This table holds calculated elastic constant C12, minimum optical phonon frequency and elastic constant C11 for 9 crystals that contain bismuth. The method is PET-OMat-S, and the program is UPET 0.3.1.

| crystal | structure | C12 (GPa) | min. optical phonon at Γ (cm⁻¹) | C11 (GPa) |
|---|---|---|---|---|
| GdYBi2 | R-3m | 30.1 | 82 | 83.55 |
| GaBiAsP | P3m1 | 25.5 | 31 | 85.99 |
| Ca6SnBiN2 | Fm-3m | 30.8 | 79 | 104.83 |
| NaGe2BiP4 | I-4 | 44.1 | 75 | 99.44 |
| Ni2BiAs | P-6m2 | 82.0 | 112 | 144.97 |
| ZnBi3N | Pm-3m | 34.1 | −141 | 126.26 |
| In2AuBi | F-43m | 46.7 | 32 | 38.62 |
| Mg2BiSbN4 | I-4m2 | 127.1 | 23 | 244.53 |
| AuBiSe2 | R-3m | 72.1 | 45 | 77.71 |

The minimum optical phonon frequency ranges from −141 cm⁻¹ for ZnBi3N up to 112 cm⁻¹ for Ni2BiAs. No clear link between the elastic constant C11 and the minimum optical phonon frequency shows up in these rows.

One thing to read off this table: a negative frequency here is an imaginary frequency written with a minus sign. Where one appears, the structure is not stable in this form.